**Table of mean nearest-neighbour distance, Poisson's ratio, Young's modulus and Debye temperature for crystals of space group I-4m2**

Scope: 7 crystals of space group I-4m2. Quantities: mean nearest-neighbour distance, Poisson's ratio, Young's modulus and Debye temperature. Method: PBE, run in GPAW 26.7.0.

```
crystal      mean nearest-neighbour distance (Å)  Poisson's ratio  Young's modulus (GPa)  elastic Debye temperature (K)
Cd2HgTe3                                  2.8601           0.3324                  35.53                          148.3
AlIn2N3                                   2.0552           0.2971                 176.53                          468.4
CsRbK2I2Br2                               3.4909           0.2849                  13.69                          120.2
AlIn2SbP2                                 2.5528           0.2841                  74.11                          279.9
Zn3Te2S                                   2.5364           0.2833                  63.99                          246.9
Ga3SbP2                                   2.4684           0.2443                  99.74                          340.4
Si4GeSn                                   2.4379           0.2185                 121.11                          427.9
```

The mean nearest-neighbour distance and the Young's modulus tend to move in opposite directions. Where the mean nearest-neighbour distance is larger, the Young's modulus is mostly lower. Compare AlIn2SbP2 and Zn3Te2S. The mean nearest-neighbour distance is 2.5528 Å for AlIn2SbP2 and 2.5364 Å for Zn3Te2S, and the Young's modulus is 74.11 GPa for AlIn2SbP2 and 63.99 GPa for Zn3Te2S. The crystal with the larger mean nearest-neighbour distance thus has the higher Young's modulus, against the tendency. CsRbK2I2Br2 has the largest mean nearest-neighbour distance in the table, 3.4909 Å, and AlIn2N3 the smallest, 2.0552 Å.